For this entry we calculated the maximum atomic spin moments of 11 crystals that contain nickel, using PBE as implemented in VASP 6.6.1. Before these calculations, all structures had been relaxed with PBEsol. Keep in mind that the mean atomic mass is fixed by the formula and is not an output of the calculations.

| crystal | structure | max. spin moment of an atom (μB) | mean atomic mass (u) |
|---|---|---|---|
| CaNiCl5 | C2/c | 0.18 | 39.43 |
| AlNi6Pd | P4/mmm | 0.47 | 60.70 |
| CoNiCu | Imm2 | 1.65 | 60.39 |
| CoNi5Cu2 | Pm | 1.65 | 59.94 |
| Co3Ni4Pd8Pt | R3m | 1.95 | 91.13 |
| Fe2CoNi | P4/mmm | 2.69 | 57.33 |
| FeCoNi6 | P4/mmm | 2.82 | 58.37 |
| Fe2Ni3Pt3 | Pmm2 | 3.04 | 109.13 |
| MnCoNiPd | Pmm2 | 3.38 | 69.75 |
| Mn2NiPtSb2 | P-62m | 3.54 | 101.19 |
| Mn3NiF8 | P-42m | 4.53 | 31.29 |

Of all the entries, Mn3NiF8 has the largest maximum atomic spin moment, at 4.53 μB, and CaNiCl5 has the smallest, at 0.18 μB. As far as this table goes, the maximum atomic spin moment and the mean atomic mass are not related in any obvious way.